### Crystals that contain palladium: densities of states near the Fermi level

For 9 crystals that contain palladium I computed the densities of states near the Fermi level with PBE in Quantum ESPRESSO, and the results are collected in the table below. These calculations start from structures that had already been relaxed with PBEsol. The mean atomic mass given in the table is derived from the formula alone.

| crystal | structure | mean atomic mass (u) | DOS within 0.2 eV of the Fermi level (states/eV per atom) |
|---|---|---|---|
| Pd4SiGe3 | Pm | 84 | 0.2 |
| Pd3PtSi3Ge | Pm | 84 | 0.3 |
| CoNi2PdGe4 | Pm | 72 | 0.3 |
| Co2NiPdGe4 | Pm | 72 | 0.3 |
| Pd2Pb3 | P-3m1 | 167 | 0.4 |
| Ti2PdRuGe4 | Pm | 74 | 0.6 |
| MnFeNiPd | P4mm | 69 | 0.7 |
| TiHgPd2 | Heusler | 115 | 0.9 |
| Mn4AlPd2Bi | Cm | 84 | 0.9 |

Taking only the 5 crystals that contain germanium, the average density of states near the Fermi level is 0.3 states/eV per atom, compared with 0.7 states/eV per atom for those that do not. Comparing the density of states near the Fermi level with the mean atomic mass row by row, no consistent pattern shows up.